Table of shear modulus, volume per atom, longitudinal speed of sound and Poisson's ratio for crystals of space group Pmmm

This entry collects 8 crystals of space group Pmmm. For each one I list the shear modulus, volume per atom, longitudinal speed of sound and Poisson's ratio, calculated in CP2K at the PBEsol level.

```
crystal    shear modulus (GPa)  volume per atom (Å³)  longitudinal speed of sound (km/s)  Poisson's ratio
Pb4Te3Se                  27.7                  33.6                                 3.2            0.246
Pb4SeS3                   31.7                  27.6                                 3.6            0.260
Pb4TeSeS2                 28.4                  29.7                                 3.4            0.265
Si2GeSnO8                133.1                   9.6                                 8.6            0.250
TaCoIrRu                 164.6                  13.6                                 5.7            0.276
Pb4Te2SeS                 28.0                  31.8                                 3.3            0.252
Ti2TaVSi4                 72.7                  14.2                                 6.3            0.305
NbCoIrRu                 160.2                  13.7                                 6.2            0.275
```

The volume per atom and the shear modulus tend to move in opposite directions in this table, although a few rows break the pattern. One exception is TaCoIrRu: its volume per atom is larger than that of Si2GeSnO8 (13.6 Å³ against 9.6 Å³), yet its shear modulus is higher (164.6 GPa against 133.1 GPa).